A table of defect formation energy and maximum shift of a host atom for indium interstitials

Listed below are 12 indium interstitials with their defect formation energy and maximum shift of a host atom, each worked out in the unnamed plane-wave code with PBEsol.

| crystal | crystal structure | defect | defect formation energy (eV) | max. shift of a host atom (Å) |
|---|---|---|---|---|
| InCu7O4 | C2/m | In interstitial, cell of 37 atoms | 0.939 | 2.416 |
| In2Ir | antifluorite | In interstitial, cell of 25 atoms | 0.952 | 2.822 |
| InAgS2 | Fdd2 | In interstitial, −1% biaxial strain in the (110) plane, cell of 33 atoms | 2.226 | 1.983 |
| InCuSe2 | I-42d | In interstitial, cell of 33 atoms | 2.328 | 1.158 |
| GaIn4P5 | R3m | In interstitial, cell of 31 atoms | 2.671 | 1.241 |
| InAs | zinc blende | In interstitial, cell of 33 atoms | 3.022 | 0.144 |
| Sc6In2O | Fm-3m | In interstitial, cell of 37 atoms | 3.024 | 1.252 |
| RbInS2 | I4/mcm | In interstitial, cell of 33 atoms | 3.528 | 1.413 |
| Al5In3P8 | Cm | In interstitial, cell of 33 atoms | 4.218 | 0.282 |
| Ti6AlInC2 | P4/mmm | In interstitial, cell of 31 atoms | 4.380 | 1.305 |
| GaIn3N4 | R3m | In interstitial, cell of 33 atoms | 5.701 | 2.627 |
| AlGa6InN8 | Pm | In interstitial, cell of 33 atoms | 9.094 | 1.383 |

Knowing the maximum shift of a host atom of a crystal here tells you little about its defect formation energy. If we split the table, the 3 crystals that contain aluminium come to a mean defect formation energy of 5.897 eV, against 2.710 eV for all others. Looking down the defect formation energy column, the largest value belongs to the In interstitial in AlGa6InN8 (9.094 eV) and the smallest to the In interstitial in InCu7O4 (0.939 eV). Each defect is neutral, and its energy assumes that atoms are exchanged with the pure elements.